# Results for crystals of space group P3m1: minimum optical phonon frequency, formation energy and maximum zone-centre phonon frequency without LO shift

The following table covers 7 crystals of space group P3m1. It shows their calculated minimum optical phonon frequency, formation energy and maximum zone-centre phonon frequency without LO shift, obtained with PBE in Quantum ESPRESSO 7.5.

```json
[
  {"crystal": "Si7SnC8", "min. optical phonon at Γ (cm⁻¹)": 78, "formation energy (eV/atom)": -0.0599, "max. phonon at Γ, no LO shift (cm⁻¹)": 922.4},
  {"crystal": "ZnBeCdS3", "min. optical phonon at Γ (cm⁻¹)": 49, "formation energy (eV/atom)": -0.7392, "max. phonon at Γ, no LO shift (cm⁻¹)": 583.9},
  {"crystal": "Al2InP3", "min. optical phonon at Γ (cm⁻¹)": 66, "formation energy (eV/atom)": -0.4752, "max. phonon at Γ, no LO shift (cm⁻¹)": 428.7},
  {"crystal": "ScAlP2", "min. optical phonon at Γ (cm⁻¹)": 75, "formation energy (eV/atom)": -0.7515, "max. phonon at Γ, no LO shift (cm⁻¹)": 380.1},
  {"crystal": "Cd4SeS3", "min. optical phonon at Γ (cm⁻¹)": 31, "formation energy (eV/atom)": -0.6317, "max. phonon at Γ, no LO shift (cm⁻¹)": 277.3},
  {"crystal": "InAuTeSe", "min. optical phonon at Γ (cm⁻¹)": 18, "formation energy (eV/atom)": -0.2046, "max. phonon at Γ, no LO shift (cm⁻¹)": 207.3},
  {"crystal": "GaIn2Sb3", "min. optical phonon at Γ (cm⁻¹)": 31, "formation energy (eV/atom)": -0.1163, "max. phonon at Γ, no LO shift (cm⁻¹)": 187.8}
]
```

The formation energy does not follow the maximum zone-centre phonon frequency without LO shift in any obvious way. Neither one rises or falls with the other across the table.